## Exercise: comparing minimum direct gaps across crystals that contain selenium

Let us work through a set of 8 crystals that contain selenium. Their minimum direct gaps were calculated with GPAW at the HSE06@PBE level and are listed below. All crystal structures were first relaxed with PBE+D3(BJ), and the calculations were then done on those structures. The mean atomic mass is not a result of the calculations. It follows directly from the chemical formula.

| crystal | structure | mean atomic mass (u) | minimum direct gap (eV) |
|---|---|---|---|
| Al4TeSe2S | P3 | 53 | 1.84 |
| Sb4Se3S3 | Pmc2_1 | 82 | 1.41 |
| As2Se3 | P2_1/c | 77 | 1.83 |
| Ga6In2Se5S3 | P3m1 | 71 | 1.48 |
| W2Mo2Se7S | Cm | 95 | 1.68 |
| ZrSe2 | Pca2_1 | 83 | 1.75 |
| Sb2TeSe2 | R-3m | 106 | 0.44 |
| Mo2TeSe3 | Pmm2 | 93 | 1.35 |

In most rows, the mean atomic mass is lower when the minimum direct gap is larger. This is a tendency rather than a strict rule. An exception appears with W2Mo2Se7S and Sb4Se3S3. Although W2Mo2Se7S has the larger minimum direct gap (1.68 eV against 1.41 eV), its mean atomic mass of 95 u is higher than the 82 u of Sb4Se3S3. A further exception is found with ZrSe2 and Ga6In2Se5S3. Of the two, ZrSe2 has the larger minimum direct gap, 1.75 eV compared with 1.48 eV for Ga6In2Se5S3, but its mean atomic mass is higher, at 83 u against 71 u. The minimum direct gap ranges from 0.44 eV for Sb2TeSe2 up to 1.84 eV for Al4TeSe2S. Among the crystals, 3 contain tellurium. Their minimum direct gap averages 1.21 eV, and that of the other crystals averages 1.63 eV. These calculations say nothing about whether each crystal can be made, and a few exist only on paper.